## Minimum direct gap, layer spacing and ionisation energy for a set of sheets that contain cadmium

Listed: minimum direct gap, layer spacing and ionisation energy of 9 sheets that contain cadmium, computed with r2SCAN+D3(BJ) in VASP 6.6.1.

| crystal | form | minimum direct gap (eV) | layer spacing (Å) | ionisation energy (eV) |
|---|---|---|---|---|
| ZnCdH4O4 | 2 layers | 2.76 | 4.5772 | 4.258 |
| CdH2O2 | 2 layers | 2.62 | 4.5971 | 4.553 |
| CdCl2 | parallel, Cl over Cd | 4.46 | 5.8874 | 8.350 |
| MgCd2Cl6 | 2 layers | 4.73 | 5.8997 | 8.310 |
| ZnCdBr2Cl2 | 2 layers | 4.09 | 6.1238 | 7.547 |
| CdGeBr6 | 2 layers | 1.86 | 6.1604 | 7.249 |
| CdBr2 | 5 layers | 3.55 | 6.3345 | 7.560 |
| CdI2 | 2 layers | 2.97 | 6.9453 | 6.616 |
| CdMoTeO6 | 2 layers | 3.57 | 9.0649 | 8.300 |

Where the minimum direct gap is larger, the ionisation energy is usually higher as well. Against this trend, the ionisation energy of ZnCdH4O4 (4.258 eV) is lower than that of CdGeBr6 (7.249 eV), even though the minimum direct gap of ZnCdH4O4 (2.76 eV) is larger than that of CdGeBr6 (1.86 eV).